Calculated values (LDA, GPAW) of the effective electron mass and band gap are listed for 9 crystals of space group C2/m. All structures were first relaxed with PBE+D3(BJ).

| crystal | electron mass (mₑ) | band gap (eV) |
|---|---|---|
| InAuBr4 | 0.3 | 0.30 |
| PtSnS4 | 0.4 | 0.47 |
| GaAgBr4 | 0.3 | 0.81 |
| P2TeO8 | 0.7 | 0.94 |
| GaAuBr4 | 0.5 | 1.43 |
| MgCdH4O4 | 0.4 | 2.25 |
| ZnCd2Cl6 | 0.8 | 3.31 |
| MgZnCl4 | 0.4 | 4.09 |
| Mg2ZnCl6 | 1.1 | 4.41 |

- Of the crystals, 3 contain chlorine. Their mean effective electron mass is 0.8 mₑ, against 0.4 mₑ for the others.
- Crystals with a larger effective electron mass mostly have a larger band gap as well.
- This does not hold for P2TeO8 and MgZnCl4. The effective electron mass of P2TeO8, 0.7 mₑ, exceeds the 0.4 mₑ of MgZnCl4, but the band gap of P2TeO8 is smaller: 0.94 eV against 4.09 eV.